The table lists the density and volume per atom of 8 crystals of space group Cm. All values were calculated with PBEsol in GPAW.

```
crystal	density (g/cm³)	volume per atom (Å³)
Ge2Bi2Te3Se2	7.0	29.244
GaTlTeSe	7.0	28.676
Ge3Sn	5.4	25.649
AlGa3Te2S4	4.1	25.288
Si5Ge2Sn	3.8	22.317
K2IBrO6	3.7	16.931
Na3AgH4O4	3.3	10.364
Al5AsP4	2.6	20.998
```

The volume per atom was largest for Ge2Bi2Te3Se2 and smallest for Na3AgH4O4, with values of 29.244 Å³ and 10.364 Å³. A larger volume per atom tended to go with a higher density in this table. Al5AsP4 and K2IBrO6 did not fit this. The volume per atom of Al5AsP4 was larger (20.998 Å³ against 16.931 Å³), but its density, 2.6 g/cm³, was lower than the 3.7 g/cm³ of K2IBrO6. Densities were computed from two quantities: the mean atomic mass in u and the volume per atom in Å³. Dividing the first by the second and multiplying by 1.6605 gave the density in g/cm³. Averaged over the 3 crystals that contain tellurium, the volume per atom was 27.736 Å³. For the remaining crystals the mean was 19.252 Å³.